Table of substitution energy and maximum atomic spin moment for point defects in crystals that contain oxygen

This entry covers 8 point defects in crystals that contain oxygen. Their substitution energy and maximum atomic spin moment were calculated with HSE06, using the unnamed code.

```
crystal  crystal structure                      defect  substitution energy (eV)  max. spin moment of an atom (μB)
Ta2VO6            P4_2/mnm  Nb-doped, cell of 36 atoms                      0.73                               2.3
BaZrO3              I4/mcm   V-doped, cell of 40 atoms                      3.13                               0.9
CaV2O5                Pmmn   N-doped, cell of 32 atoms                      3.62                               0.8
SrTiO3              I4/mcm  Re-doped, cell of 40 atoms                      5.57                               1.6
Ca2SnO4               Pbam  Au-doped, cell of 28 atoms                      6.16                               0.3
MgAl2O4               Cmcm   H-doped, cell of 70 atoms                      7.75                               0.1
Mg2SiO4              P-3m1  Bi-doped, cell of 42 atoms                      8.47                               0.3
ZrO2                P2_1/c  Au-doped, cell of 24 atoms                     13.32                               0.4
```

- In this table, the substitution energy tends to be lower where the maximum atomic spin moment is larger.
- Au-doped ZrO2 has a larger maximum atomic spin moment than H-doped MgAl2O4, at 0.4 μB against 0.1 μB. Yet its substitution energy is higher, at 13.32 eV against 7.75 eV.
- The maximum atomic spin moment is largest for Nb-doped Ta2VO6, with 2.3 μB. It is smallest for H-doped MgAl2O4, with 0.1 μB.

Defect energies refer to neutral defects. The reference for added or removed atoms is the pure elements.